## The effective electron mass and minimum direct gap of crystals of three elements

In the table, 12 crystals of three elements appear with their effective electron mass and minimum direct gap. Each value was calculated with PBE in VASP. Before these calculations, the crystal structures had been relaxed with PBEsol.

```
crystal   structure  electron mass (mₑ)  minimum direct gap (eV)
In6AsP5        P3m1               0.036                      0.4
ZrWO5          I4mm               0.441                      1.4
SnCO4          C2/m               0.512                      1.4
Rb2GeSe3       C2/m               0.958                      1.6
Al2CS          P3m1               0.382                      2.3
Li4HN        I4_1/a               0.483                      2.4
LuNbO4         P2_1               1.777                      2.9
RbGeCl3      P2_1/m               1.049                      3.6
Li8GeO6      P6_3cm               0.623                      3.7
GeSiC2         P3m1               0.364                      3.8
Mg3H2Cl4     I4/mmm               0.649                      3.9
NaLiCl2      P4/mmm               0.433                      5.7
```

In this set, the minimum direct gap ranged from 0.4 eV for In6AsP5 to 5.7 eV for NaLiCl2. Sorting the crystals by minimum direct gap left their effective electron mass values in no recognisable order. Taking only the 3 crystals that contain chlorine, we obtained a mean minimum direct gap of 4.4 eV, compared with 2.2 eV for all others.